### Calculated outward shift of the neighbours and maximum shift of a host atom of point defects in crystals that contain oxygen

Listed below are the outward shift of the neighbours and maximum shift of a host atom of 9 point defects in crystals that contain oxygen. All values were obtained from calculations with PET-OMat-S in UPET.

| crystal | crystal structure | defect | mean outward shift of neighbours (Å) | max. shift of a host atom (Å) |
|---|---|---|---|---|
| Y2TaNbO8 | C2 | O vacancy (site 1 of 4), cell of 23 atoms | -0.03 | 0.103 |
| MgCu2O4 | I4_1/a | Cu-on-Mg antisite, cell of 28 atoms | -0.01 | 0.117 |
| TiIr2RuO8 | Pmmm | Ru-on-Ir antisite (site 1 of 2), cell of 24 atoms | -0.01 | 0.015 |
| Sr3TaGa3Si2O14 | P321 | Ta-on-Ga antisite, cell of 46 atoms | 0.07 | 0.451 |
| Ti2FeCuO6 | R3 | Cu vacancy, cell of 39 atoms | 0.09 | 0.178 |
| BaSr2Ti3O9 | P4/mmm | Ti vacancy (site 1 of 2), cell of 29 atoms | 0.11 | 0.202 |
| Mg2CoO4 | spinel | Mg-on-Co antisite, cell of 28 atoms | 0.15 | 0.149 |
| HfVO4 | Cmmm | O vacancy (next to 2 Hf and 1 V), cell of 23 atoms | 0.18 | 0.309 |
| BaSrTi2O6 | R3m | Ti vacancy (site 1 of 2), cell of 29 atoms | 0.21 | 0.341 |

The outward shift of the neighbours ranges from -0.03 Å for the O vacancy in Y2TaNbO8 to 0.21 Å for the Ti vacancy in BaSrTi2O6. A larger outward shift of the neighbours tends to go with a larger maximum shift of a host atom in this table. This does not hold for the Mg-on-Co antisite in Mg2CoO4 and the Ta-on-Ga antisite in Sr3TaGa3Si2O14. The outward shift of the neighbours of the Mg-on-Co antisite in Mg2CoO4 is larger (0.15 Å against 0.07 Å), but its maximum shift of a host atom is smaller (0.149 Å against 0.451 Å).